We calculated band gaps for 8 crystals of space group P6_3/mmc that contain oxygen with rSCAN, using GPAW 26.7.0, and put the results in the table below. All structures had already been relaxed with r2SCAN before these calculations. The mean atomic mass follows directly from the chemical formula, so no calculation was needed for it.

| crystal | mean atomic mass (u) | band gap (eV) |
|---|---|---|
| GaCuO2 | 41.32 | 1.242 |
| GaAuO2 | 74.67 | 0.235 |
| LiGaO2 | 27.17 | 3.347 |
| NaGaO2 | 31.18 | 1.752 |
| Mg4ScAlO7 | 21.63 | 4.270 |
| ScAlCd4O7 | 48.74 | 0.712 |
| ScZn4AlO7 | 34.27 | 2.411 |
| LiO | 11.47 | 2.718 |

Crystals with a higher mean atomic mass mostly have a smaller band gap. It doesn't hold for LiGaO2 compared with LiO. Its mean atomic mass is higher (27.17 u against 11.47 u), yet its band gap, at 3.347 eV, is larger than that of LiO, at 2.718 eV. The largest band gap in the table belongs to Mg4ScAlO7, at 4.270 eV, and the smallest to GaAuO2, at 0.235 eV.